A table of density and volume per atom for crystals of two elements

Using VASP 6.6.1 with PBE, I calculated the density and volume per atom of 7 crystals of two elements, and these are the values. I list the mean atomic mass for reference. It comes from the formula, not from the calculations.

| crystal | structure | density (g/cm³) | mean atomic mass (u) | volume per atom (Å³) |
|---|---|---|---|---|
| Si6C | Pm-3m | 2.86 | 25.79 | 14.9 |
| KF | P-3m1 | 2.42 | 29.05 | 19.9 |
| NaCa2 | P6/mmm | 1.36 | 34.38 | 41.9 |
| FeO | CsCl type | 6.43 | 35.92 | 9.3 |
| KCr | CsCl type | 1.97 | 45.55 | 38.4 |
| SiSn4 | I4/m | 6.37 | 100.58 | 26.2 |
| Sn4As | Im-3m | 5.90 | 109.95 | 30.9 |

Of all entries, NaCa2 shows the largest volume per atom, at 41.9 Å³, while the smallest volume per atom belongs to FeO, at 9.3 Å³. Most crystals with a higher density have a smaller volume per atom. This does not hold for SiSn4 and Si6C. With 6.37 g/cm³ against 2.86 g/cm³, SiSn4 has the higher density, yet its volume per atom is larger: 26.2 Å³ against 14.9 Å³. Although each atom of SiSn4 takes up more room than in Si6C, SiSn4 has the higher density. This is because its mean atomic mass is larger (100.58 u against 25.79 u). For FeO the density is 6.43 g/cm³ and the volume per atom 9.3 Å³. For SiSn4 the density is similar at 6.37 g/cm³, but the volume per atom is clearly different at 26.2 Å³. PBE usually gives volumes slightly larger than measured ones, and so densities that are slightly too low.